Fermi velocities, calculated for crystals of the CsCl type

Using PBEsol in FLEUR MaX-R8.1, the Fermi velocities were calculated for 6 crystals of the CsCl type, and the results are tabulated below. Before the calculations, the structures were relaxed using r2SCAN. Mean atomic masses are taken from the formulae, not from the calculations.

```
crystal  mean atomic mass (u)  mean Fermi velocity (×10⁵ m/s)
LuAu                      186                            7.20
IrSi                      110                            3.22
TiMo                       72                            4.11
MnFe                       55                            2.67
FeSi                       42                            1.58
MnAl                       41                            2.38
```

The Fermi velocity of LuAu is the highest in the table, at 7.20 ×10⁵ m/s, and that of FeSi the lowest, at 1.58 ×10⁵ m/s. On the whole, the Fermi velocity rises with the mean atomic mass. Compare IrSi with TiMo: the mean atomic mass is 110 u against 72 u, so higher for IrSi, while the Fermi velocity of IrSi is lower, 3.22 ×10⁵ m/s against 4.11 ×10⁵ m/s.